Below you will find volume per atom and density of 14 crystals of three elements. The numbers come from PET-OMat-S calculations run in UPET 0.3.1. Keep in mind that the mean atomic mass is taken from the formula rather than calculated.

```
crystal               mean atomic mass (u)  volume per atom (Å³)  density (g/cm³)
VIr6Re (P-6m2)                       173.8                  14.3            20.20
PtSiC (half-Heusler)                  78.4                  13.7             9.48
HfNbO4 (P4/mmm)                       55.9                  10.8             8.60
ZrHfO4 (R-3m)                         55.6                  11.0             8.38
TiSn3O8 (Immm)                        44.3                  12.1             6.06
SrNb2C2 (P2/m)                        59.5                  17.6             5.61
VAgO3 (R-3)                           41.4                  12.5             5.52
MoSiO4 (Cmmm)                         31.3                   9.9             5.26
YAlAs2 (P4/mmm)                       66.4                  22.6             4.87
SiGeSn2 (Pm)                          84.5                  28.9             4.85
Sn2SeS3 (Ima2)                        68.8                  25.1             4.54
TiVO3 (R-3)                           29.4                  11.0             4.42
Sc3GaN4 (P-6m2)                       32.6                  13.1             4.13
Al7BN8 (P3m1)                         19.5                  10.1             3.21
```

In most cases a larger volume per atom goes along with a higher mean atomic mass. The trend breaks for Sc3GaN4 and HfNbO4. With 13.1 Å³ against 10.8 Å³, the volume per atom of Sc3GaN4 is larger, while its mean atomic mass of 32.6 u is lower than the 55.9 u of HfNbO4.

Sn2SeS3 and VIr6Re do not follow the trend either. The volume per atom of Sn2SeS3 is larger (25.1 Å³ versus 14.3 Å³), while its mean atomic mass is lower (68.8 u versus 173.8 u for VIr6Re). The largest volume per atom in the table belongs to SiGeSn2, at 28.9 Å³, and the smallest to MoSiO4, at 9.9 Å³. Taking the 3 crystals that contain tin as one group, their mean volume per atom is 22.0 Å³, while the rest of the table averages 13.3 Å³.